### Crystals of space group Pmmn that contain cobalt: volume per atom and density

This table gives calculated volume per atom and density for 10 crystals of space group Pmmn that contain cobalt. The calculations used MACE-MPA-0 and were run in MACE 0.3.16.

```
crystal     volume per atom (Å³)  density (g/cm³)
CoSi                       11.06             6.53
SrCo2AsP                   17.51             5.91
AlCo                       12.33             5.79
MgCo2O4                    10.03             4.87
CoNiIr2Ru4                 13.38            14.06
CoNiSi4                    13.15             4.84
CoRuSi4                    13.99             5.39
CoAg                       14.65             9.45
AlCo3                      11.46             7.38
CoNi                       10.91             8.96
```

Of all entries, SrCo2AsP has the largest volume per atom (17.51 Å³) and MgCo2O4 the smallest volume per atom (10.03 Å³). Sorting by volume per atom leaves the density scattered without a visible pattern. Density is the mean atomic mass divided by the volume per atom. With mass in u and volume in Å³, multiply by 1.6605 to get g/cm³. CoNiIr2Ru4 and CoNiSi4 are almost level in volume per atom, at 13.38 Å³ and 13.15 Å³. In density they are well apart, at 14.06 g/cm³ and 4.84 g/cm³.